The Fermi velocity, density of states near the Fermi level and volume per atom given here for 7 crystals of space group I4/mmm were obtained by calculation, using r2SCAN+rVV10 as implemented in the unnamed plane-wave code. The mean atomic mass in the table is not a result of the calculations. It follows directly from the chemical formula.

| crystal | mean Fermi velocity (×10⁵ m/s) | mean atomic mass (u) | DOS within 0.2 eV of the Fermi level (states/eV per atom) | volume per atom (Å³) |
|---|---|---|---|---|
| Cr2Al | 3.0 | 44 | 0.780 | 12.275 |
| Ni3Sn | 4.2 | 74 | 0.604 | 12.425 |
| TiAl2Co | 2.7 | 40 | 0.566 | 13.576 |
| NbSi2 | 7.3 | 50 | 0.285 | 14.581 |
| Ag3Sn | 9.7 | 111 | 0.268 | 18.487 |
| Hf2Cd | 3.5 | 156 | 0.637 | 21.261 |
| PdBi2 | 8.8 | 175 | 0.396 | 24.580 |

The highest Fermi velocity in the table belongs to Ag3Sn, at 9.7 ×10⁵ m/s. The lowest belongs to TiAl2Co, at 2.7 ×10⁵ m/s. In most cases, a crystal whose Fermi velocity is higher has a density of states near the Fermi level that is lower, although there are exceptions. Compare Hf2Cd with TiAl2Co. Although Hf2Cd has the higher Fermi velocity (3.5 ×10⁵ m/s, against 2.7 ×10⁵ m/s for TiAl2Co), its density of states near the Fermi level of 0.637 states/eV per atom is higher than the 0.566 states/eV per atom of TiAl2Co.